### Calculated maximum zone-centre phonon frequency without LO shift, minimum optical phonon frequency and formation energy of crystals that contain arsenic

The maximum zone-centre phonon frequency without LO shift, minimum optical phonon frequency and formation energy of 6 crystals that contain arsenic were calculated with r2SCAN. The program was VASP 6.6.1. The results are in the table.

```
crystal     structure  max. phonon at Γ, no LO shift (cm⁻¹)  min. optical phonon at Γ (cm⁻¹)  formation energy (eV/atom)
SiPbAs2         I-42d                                   398                               36                      −0.022
BaCdAsF        P4/nmm                                   257                               57                      −2.103
Al5SbAs2P2       Imm2                                   435                               66                      −0.563
Sr3As2           Immm                                   158                               70                      −1.250
MgBeGe2As4        I-4                                   477                               88                      −0.268
NiAs        NiAs type                                   285                              118                      −0.310
```

Of all the crystals, SiPbAs2 has the highest formation energy. It is −0.022 eV/atom. At the other end stands BaCdAsF, with −2.103 eV/atom. There is a trend. A higher formation energy tends to go with a higher maximum zone-centre phonon frequency without LO shift. Compare SiPbAs2 and Al5SbAs2P2. The formation energy is higher for SiPbAs2, −0.022 eV/atom against −0.563 eV/atom. Still, the maximum zone-centre phonon frequency without LO shift of SiPbAs2 is lower, 398 cm⁻¹ against 435 cm⁻¹.